Calculated static permittivity, longitudinal speed of sound, elastic constant C11 and elastic constant C33 of crystals of space group P-3m1

Here are the static permittivity, longitudinal speed of sound, elastic constant C11 and elastic constant C33 I calculated for 8 crystals of space group P-3m1, using PBEsol as implemented in VASP.

```
crystal    static relative permittivity  longitudinal speed of sound (km/s)  C11 (GPa)  C33 (GPa)
KAu3Se2                           13.96                                1.85      32.93         17
SrCa2Te3                          12.17                                3.90      68.62         62
Cs2LiGaH6                          8.88                                3.28      41.79         68
SrCa2N2                           28.04                                5.54     126.73         75
SrCa2Se3                          11.87                                4.71      89.89         83
Ca3SeS2                           11.82                                5.95     107.78        100
SrCa2S3                           11.68                                5.99     106.75        100
Mg3P2                             21.03                                6.70     118.26        104
```

Mg3P2 comes out with the highest longitudinal speed of sound in the table (6.70 km/s), and KAu3Se2 with the lowest longitudinal speed of sound (1.85 km/s). The elastic constant C33 follows the longitudinal speed of sound fairly well, in the sense that crystals whose longitudinal speed of sound is higher mostly have a higher elastic constant C33 too.

SrCa2Te3 and Cs2LiGaH6 go against the trend. With a longitudinal speed of sound of 3.90 km/s, SrCa2Te3 lies above Cs2LiGaH6 at 3.28 km/s, while its elastic constant C33 is lower, at 62 GPa against 68 GPa. Take SrCa2S3 5.99 km/s, SrCa2Se3 4.71 km/s, SrCa2Te3 3.90 km/s, where one element moves down its group and the rest stay the same. The longitudinal speed of sound goes down at every step.